Here are calculated density of states near the Fermi level and Fermi velocity for 13 crystals that contain aluminium. The calculations were done with PBEsol in VASP 6.6.1. All structures come from an earlier relaxation with PBE. The mean atomic mass needs no calculation and follows directly from each formula.

| crystal | structure | mean atomic mass (u) | DOS within 0.2 eV of the Fermi level (states/eV per atom) | mean Fermi velocity (×10⁵ m/s) |
|---|---|---|---|---|
| CaAlSi | P-6m2 | 31.7 | 0.352 | 6.528 |
| AlGaPN | R3m | 35.4 | 0.164 | 4.888 |
| Al2Ni | Immm | 37.6 | 0.266 | 7.822 |
| Al2Cu | CdI2 type | 39.2 | 0.249 | 10.107 |
| MnAlNiSi | F-43m | 42.2 | 0.566 | 2.655 |
| AlNi | R-3m | 42.8 | 0.403 | 6.307 |
| MnAlCoCu | P4mm | 51.1 | 0.482 | 4.374 |
| TiAl2Rh | I4/mmm | 51.2 | 0.893 | 2.197 |
| Al2CoRh | P4/mmm | 54.0 | 0.354 | 3.568 |
| NbAl | WC type | 59.9 | 0.682 | 4.759 |
| AlRh | C2/m | 64.9 | 0.509 | 5.056 |
| AlAg | C2/m | 67.4 | 0.369 | 9.435 |
| TiTaAlCo | Pmmm | 78.7 | 1.049 | 3.397 |

- Crystals with a higher Fermi velocity mostly have a lower density of states near the Fermi level, though not in every case.
- One exception is AlAg: its Fermi velocity is higher than that of AlGaPN (9.435 ×10⁵ m/s against 4.888 ×10⁵ m/s), yet its density of states near the Fermi level is higher (0.369 states/eV per atom against 0.164 states/eV per atom).
- Density of states near the Fermi level ranges from 0.164 states/eV per atom for AlGaPN up to 1.049 states/eV per atom for TiTaAlCo.